Listed below are 14 films with (110) faces with their density of states near the Fermi level and maximum atomic spin moment. All values were calculated with r2SCAN in the unnamed plane-wave code. Before these calculations, the structures were relaxed with PBEsol.

\begin{tabular}{lrrrr}
\hline
crystal & crystal structure & film & DOS within 0.2 eV of the Fermi level (states/eV per atom) & max. spin moment of an atom (μB) \\
\hline
NiPd(110) & – & 8 Å, Ni at the surface & 1.2 & 1.06 \\
MnCo2Si(110) & Heusler & 3.9 Å & 0.7 & 3.53 \\
In2CoNi(110) & P4/mmm & 4.4 Å & 0.6 & 1.77 \\
MnAl2Co(110) & P4/mmm & 7.9 Å & 0.5 & 3.41 \\
CoPd(110) & Pmmm & 6.4 Å & 0.8 & 2.16 \\
Co2NiMo2(110) & I4/mmm & 7.4 Å & 0.9 & 1.75 \\
FeNi(110) & P4/mmm & 14.0 Å & 0.7 & 3.16 \\
MnFe2Co(110) & P4mm & 5.9 Å & 0.8 & 3.55 \\
Al2CoCu(110) & – & 10 Å, Al at the surface & 0.3 & 1.11 \\
AlFe(110) & CsCl type & 6.2 Å & 0.8 & 2.41 \\
Zn4CoNiPt2(110) & – & 9 Å, Co at the surface & 0.3 & 1.82 \\
MnAlInCo(110) & – & 8 Å, In at the surface & 0.6 & 3.19 \\
CoCu2(110) & I4/mmm & 5.2 Å & 0.4 & 1.97 \\
TiAu(110) & Pmma & 7.3 Å & 0.8 & 0.95 \\
\hline
\end{tabular}

No clear relation between the density of states near the Fermi level and the maximum atomic spin moment can be seen in this table. Averaged over the 4 crystals that contain manganese, the maximum atomic spin moment comes to 3.42 μB. The other crystals give a mean of 1.82 μB. The largest maximum atomic spin moment in the table is found for MnFe2Co(110) (3.55 μB), and the smallest for TiAu(110) (0.95 μB).